Computed band gaps of crystals of space group P2 that contain silicon

Calculations with LAK in VASP 6.6.1 gave band gaps for 10 crystals of space group P2 that contain silicon. The table collects the results. Before these calculations, all structures were relaxed with PBEsol. No calculation enters the mean atomic mass. It is fixed by the composition.

| crystal | mean atomic mass (u) | band gap (eV) |
|---|---|---|
| TaNbMoSi6 | 60 | 0.000 |
| SiSnPb2O8 | 57 | 0.598 |
| Hf2TiSiO8 | 47 | 3.301 |
| SiGeSnPbO8 | 46 | 1.591 |
| HfSiO4 | 45 | 4.965 |
| SnSiO4 | 35 | 2.947 |
| SiGe2SnO8 | 35 | 3.252 |
| ZrSiO4 | 31 | 5.063 |
| SiGeO4 | 27 | 5.034 |
| TiSiO4 | 23 | 4.639 |

Of the crystals in the table, ZrSiO4 has the largest band gap, at 5.063 eV. The smallest band gap belongs to TaNbMoSi6, at 0.000 eV. A higher mean atomic mass mostly goes with a smaller band gap. This is a tendency, not a strict rule. The tendency fails for Hf2TiSiO8 and SnSiO4. The mean atomic mass is 47 u for Hf2TiSiO8 and 35 u for SnSiO4. The band gap is 3.301 eV for Hf2TiSiO8 and 2.947 eV for SnSiO4, so that of Hf2TiSiO8 is larger. Another departure from the tendency involves ZrSiO4 and TiSiO4. Of the two, ZrSiO4 has the higher mean atomic mass (31 u versus 23 u). Its band gap is larger, however, with 5.063 eV versus 4.639 eV for TiSiO4. One element moves down its group in TiSiO4 4.639 eV, ZrSiO4 5.063 eV, HfSiO4 4.965 eV. The band gap does not change monotonically. Split the table by whether the crystals contain tin. The 4 that do have a mean band gap of 2.097 eV. The others have a mean of 3.834 eV.

Whether these crystals can all be made is not shown by such calculations. Some are purely hypothetical.